VASP 6.6.1 calculations with r2SCAN gave the surface energy, work function and density of states near the Fermi level of the 16 films with (11-20) faces in the table.

<table>
<tr><th>crystal</th><th>crystal structure</th><th>film</th><th>surface energy (J/m²)</th><th>work function (eV)</th><th>DOS within 0.2 eV of the Fermi level (states/eV per atom)</th></tr>
<tr><td>Lu(11-20)</td><td>hcp</td><td>5.2 Å</td><td>1.218</td><td>3.042</td><td>1.834</td></tr>
<tr><td>Hf3N2(11-20)</td><td>R-3m</td><td>11.2 Å</td><td>2.693</td><td>3.158</td><td>0.415</td></tr>
<tr><td>Nb2C(11-20)</td><td>CdI2 type</td><td>4.7 Å</td><td>3.124</td><td>3.325</td><td>0.792</td></tr>
<tr><td>ScTe(11-20)</td><td>NiAs type</td><td>18.2 Å</td><td>0.750</td><td>3.382</td><td>0.718</td></tr>
<tr><td>MgZr(11-20)</td><td>R-3m</td><td>10.6 Å</td><td>1.429</td><td>3.400</td><td>0.891</td></tr>
<tr><td>Ti2CN(11-20)</td><td>R-3m</td><td>4.5 Å</td><td>3.602</td><td>3.853</td><td>0.373</td></tr>
<tr><td>ScGa3C3(11-20)</td><td>P-6m2</td><td>5.1 Å</td><td>0.781</td><td>3.881</td><td>0.133</td></tr>
<tr><td>ScIn3C3(11-20)</td><td>P-6m2</td><td>3.8 Å</td><td>0.438</td><td>4.111</td><td>0.502</td></tr>
<tr><td>ThAl2(11-20)</td><td>P6/mmm</td><td>6.6 Å</td><td>1.570</td><td>4.119</td><td>0.935</td></tr>
<tr><td>V6Mo(11-20)</td><td>R-3</td><td>16.7 Å</td><td>3.069</td><td>4.162</td><td>1.405</td></tr>
<tr><td>WMoC2(11-20)</td><td>P-6m2</td><td>8.7 Å</td><td>3.760</td><td>4.502</td><td>0.402</td></tr>
<tr><td>TaN(11-20)</td><td>WC type</td><td>13.2 Å</td><td>3.465</td><td>4.588</td><td>0.355</td></tr>
<tr><td>IrRu(11-20)</td><td>R-3m</td><td>4.0 Å</td><td>3.035</td><td>4.606</td><td>1.162</td></tr>
<tr><td>NiCuSb2(11-20)</td><td>P-3m1</td><td>6.1 Å</td><td>0.928</td><td>4.710</td><td>0.490</td></tr>
<tr><td>ScCu2IN2(11-20)</td><td>P-6m2</td><td>4.8 Å</td><td>0.599</td><td>4.792</td><td>0.783</td></tr>
<tr><td>ZnBe6Ni(11-20)</td><td>R-3m</td><td>5.5 Å</td><td>1.772</td><td>5.032</td><td>0.350</td></tr>
</table>

The density of states near the Fermi level ranges from 0.133 states/eV per atom for ScGa3C3(11-20) to 1.834 states/eV per atom for Lu(11-20). A plot of density of states near the Fermi level against work function for these crystals would show scatter rather than a trend. If the table is split, the 5 crystals that contain carbon come to a mean density of states near the Fermi level of 0.440 states/eV per atom, the rest to 0.849 states/eV per atom.